This table covers 9 crystals that contain vanadium. The volume per atom and formation energy shown for each were computed with PET-MAD-S 1.6, and the runs were done in UPET 0.3.1.

```
crystal,structure,volume per atom (Å³),formation energy (eV/atom)
Ta3V,Cmmm,17.04,0.0197
TiVAl2,P4/mmm,15.24,-0.3519
VN,P6_3/mmc,8.61,-1.3079
VBe2,P6_3/mmc,9.66,-0.2407
VMoSi3Ge,Amm2,13.29,-0.3096
V2CN,P4/mmm,8.79,-0.8717
Ta2V3Si,P6_3/mmc,14.68,-0.3696
V2SeS,Imm2,14.41,-0.7258
VC,NiAs type,9.15,-0.3942
```

The volume per atom and the formation energy tend to move in the same direction here, so crystals with a larger volume per atom generally have a higher formation energy. Compare Ta2V3Si and VBe2. The volume per atom is larger for Ta2V3Si (14.68 Å³ against 9.66 Å³), but the formation energy of Ta2V3Si is lower (-0.3696 eV/atom against -0.2407 eV/atom), contrary to the trend.